We calculated the Fermi velocity, density and volume per atom for 11 crystals that contain aluminium with WC in SIESTA, and the results are listed below.

| crystal | structure | mean Fermi velocity (×10⁵ m/s) | density (g/cm³) | volume per atom (Å³) |
|---|---|---|---|---|
| AlCuAgPd | F-43m | 11.0 | 8.91 | 14.2 |
| Al2Cu | CdI2 type | 9.5 | 4.54 | 14.3 |
| AlCu | CsCl type | 9.1 | 5.81 | 12.9 |
| AlAs | rock salt | 7.4 | 4.58 | 18.5 |
| Hf2AlC | R-3m | 5.5 | 10.07 | 16.3 |
| AlCu2Ru | F-43m | 5.2 | 8.43 | 12.6 |
| Al3Co | Imm2 | 4.5 | 4.25 | 13.7 |
| TaAl | CsCl type | 4.4 | 10.55 | 16.4 |
| TaAlRhRu | P4mm | 4.3 | 11.78 | 14.5 |
| AlCo | CsCl type | 3.2 | 6.28 | 11.4 |
| VAl3 | I4/mmm | 2.2 | 3.77 | 14.5 |

Knowing the volume per atom of a crystal here does not tell you much about its Fermi velocity. The highest Fermi velocity belongs to AlCuAgPd (11.0 ×10⁵ m/s), and the lowest to VAl3 (2.2 ×10⁵ m/s). The volume per atom is almost equal for Al2Cu (14.3 Å³) and TaAlRhRu (14.5 Å³). Their Fermi velocity, however, differs clearly, with 9.5 ×10⁵ m/s for Al2Cu and 4.3 ×10⁵ m/s for TaAlRhRu. We can split the table into two groups: 4 crystals that contain copper, with a mean Fermi velocity of 8.7 ×10⁵ m/s, and the rest, with a mean of 4.5 ×10⁵ m/s.